## Calculated density, Poisson's ratio and shear modulus for a set of crystals that contain tin

The density, Poisson's ratio and shear modulus shown below for 14 crystals that contain tin were calculated with GFN1-xTB, with every run done in tblite.

```
crystal,structure,density (g/cm³),Poisson's ratio,shear modulus (GPa)
Si5SnN8,R-3m,4.75,0.199,173.6
Si9Sn,R3m,2.70,0.287,38.9
Si5Sn,P2_1/m,3.07,0.296,38.9
Si2Ge3Sn,Cc,4.45,0.304,34.0
Si2Ge3Sn,C222_1,4.45,0.305,33.6
Si6GeSn,R3m,3.22,0.305,36.9
Si2Ge2Sn,Cm,4.32,0.311,32.1
Si2Ge4SnPb,I-4,5.35,0.312,29.7
Ge3Sn,Cm,5.35,0.313,28.9
Ge7Sn,Pmn2_1,5.17,0.317,28.3
Si4Ge5Sn2C,Cm,4.63,0.317,32.4
Si5SnN8,I-4,4.03,0.323,73.2
Si5Sn3,P-43m,4.03,0.342,25.7
SiSn4,R-3m,5.32,0.442,7.0
```

- The highest Poisson's ratio in the table, 0.442, is found for SiSn4. At the other end, Si5SnN8 (R-3m) has the lowest Poisson's ratio, 0.199.
- Crystals with a higher Poisson's ratio tend to have a lower shear modulus, though not without exceptions.
- Compare Si5SnN8 (I-4) and Si2Ge3Sn (C222_1). The Poisson's ratio of Si5SnN8 (I-4) (0.323) is higher than that of Si2Ge3Sn (C222_1) (0.305), but the shear modulus of Si5SnN8 (I-4) (73.2 GPa) is higher than that of Si2Ge3Sn (C222_1) (33.6 GPa).